### Calculated maximum zone-centre phonon frequency without LO shift, formation energy, volume per atom and density of crystals of space group P-4m2

The table lists the maximum zone-centre phonon frequency without LO shift, formation energy, volume per atom and density of 10 crystals of space group P-4m2. All values were calculated with SevenNet-0 in SevenNet.

```
crystal    max. phonon at Γ, no LO shift (cm⁻¹)  formation energy (eV/atom)  volume per atom (Å³)  density (g/cm³)
Zr2HfSiO8                                709.78                      -2.939                10.895             6.57
YTaO4                                    673.45                      -3.064                11.605             7.96
ScGaCdC2                                 529.44                       0.661                15.147             5.51
Si2SnCO8                                1175.30                      -1.794                17.532             2.49
RbInCuN2                                 464.36                       0.367                19.682             4.92
Gd2AuAs4                                 159.99                      -0.886                22.257             8.65
Th2AsPTe2                                219.51                      -1.199                27.020             8.45
Th2SbPTe2                                211.05                      -1.100                28.028             8.61
Th2BiPTe2                                186.66                      -1.008                28.798             9.22
Gd2AuBi4                                 113.25                      -0.608                29.276            10.92
```

The density and the maximum zone-centre phonon frequency without LO shift tend to move in opposite directions. There may be exceptions. An exception is Zr2HfSiO8. Its density of 6.57 g/cm³ is higher than the 4.92 g/cm³ of RbInCuN2. Its maximum zone-centre phonon frequency without LO shift of 709.78 cm⁻¹ is higher than the 464.36 cm⁻¹ of RbInCuN2. Group the crystals by whether they contain oxygen. There are 3 that do, with a mean maximum zone-centre phonon frequency without LO shift of 852.84 cm⁻¹. The others have a mean maximum zone-centre phonon frequency without LO shift of 269.18 cm⁻¹.